Films with (11-20) faces and their calculated minimum direct gap and ionisation energy

The following values are calculated, not measured: minimum direct gap and ionisation energy for 9 films with (11-20) faces, obtained with HISS in the unnamed code. Before these calculations, the structures were relaxed with a different method, r2SCAN.

| crystal | crystal structure | film | minimum direct gap (eV) | ionisation energy (eV) |
|---|---|---|---|---|
| Ca2SF2(11-20) | P-3m1 | 9.7 Å | 4.315 | 5.495 |
| PbTe(11-20) | NiAs type | 13.5 Å | 1.247 | 4.859 |
| Ga4BSb2As3(11-20) | R3m | 4.0 Å | 2.392 | 5.747 |
| Al3GaP2N2(11-20) | P3m1 | 7.0 Å | 2.789 | 6.064 |
| ZnMoN2(11-20) | P6_3/mmc | 5.8 Å | 1.094 | 4.431 |
| CuSiAsS(11-20) | R3m | 7.5 Å | 1.797 | 6.098 |
| MgZn2N2(11-20) | P-3m1 | 8.3 Å | 1.690 | 5.384 |
| GaInF6(11-20) | R-3 | 12.9 Å | 6.733 | 12.226 |
| Al3InBAs5(11-20) | R3m | 7.9 Å | 2.016 | 5.777 |

There is a general tendency for the minimum direct gap to be larger in crystals whose ionisation energy is higher, with some departures. Compare CuSiAsS(11-20) with Ca2SF2(11-20). The ionisation energy is 6.098 eV for CuSiAsS(11-20) and 5.495 eV for Ca2SF2(11-20), so it is higher for CuSiAsS(11-20), yet the minimum direct gap of CuSiAsS(11-20), 1.797 eV, is smaller than the 4.315 eV of Ca2SF2(11-20).

Of the crystals listed, 3 contain gallium. Their mean minimum direct gap is 3.971 eV, while the others have a mean of 2.026 eV. At the upper end of the minimum direct gap values is GaInF6(11-20) with 6.733 eV. At the lower end is ZnMoN2(11-20) with 1.094 eV.